**Point defects in crystals that contain germanium: distance to the site's neighbours and maximum gap near the Fermi level**

This entry records distance to the site's neighbours and maximum gap near the Fermi level for 18 point defects in crystals that contain germanium. None of the values are measured: each comes from an r2SCAN calculation in the unnamed plane-wave code.

```
crystal,crystal structure,defect,mean distance to neighbours (Å),max. gap near the Fermi level (eV)
GeBi2O5,Cmc2_1,"Si-doped, cell of 32 atoms",1.64,3.1
MgGa2GeN4,I-4,"Si-doped, cell of 40 atoms",1.77,2.5
SiGe5N8,Cc,"O-doped, cell of 28 atoms",1.91,2.8
GeO2,Pbcn,"Cu-doped, cell of 24 atoms",1.93,2.0
Ag2GeS3,Cmc2_1,"B-doped, cell of 36 atoms",1.95,1.0
Ge3N4,P6_3/m,"Se-doped, cell of 42 atoms",1.99,1.6
MgGeO3,R-3,"Ga-doped, cell of 40 atoms",2.09,4.2
SiGeO4,C222_1,"P-doped, cell of 24 atoms",2.24,2.0
Ga4GeO8,C2/m,12.5% S,2.29,0.2
Si7Ge3,Cm,"P-doped, cell of 30 atoms",2.35,0.8
SiGe,P-6m2,"2.78% Al, +0.8% biaxial strain in the (0001) plane",2.45,0.5
BeCdGe2As4,I-4,"Ga-doped, cell of 40 atoms",2.47,0.7
Ge3Sn,P3m1,"Ga-doped, cell of 36 atoms",2.49,0.2
Ge,diamond,"Nb-doped, cell of 32 atoms",2.54,0.3
Al6Ge5,R-3c,"Si-doped, cell of 44 atoms",2.55,0.5
Si7Ge4Sn,Cm,"Sb-doped, cell of 24 atoms",2.64,0.3
Na2Ge3P3,C2/m,"Te-doped, cell of 48 atoms",2.71,1.3
GeTe,R3m,"Ag-doped, cell of 32 atoms",3.07,0.6
```

Of the crystals listed, Ag-doped GeTe has the largest distance to the site's neighbours, at 3.07 Å, whilst Si-doped GeBi2O5 has the smallest, at 1.64 Å. On the whole, crystals with a larger distance to the site's neighbours have a smaller maximum gap near the Fermi level. The tendency is not without exceptions. Te-doped Na2Ge3P3 goes against this: its distance to the site's neighbours is larger than that of Ga4GeO8 with 12.5% S (2.71 Å against 2.29 Å), yet its maximum gap near the Fermi level is larger (1.3 eV against 0.2 eV).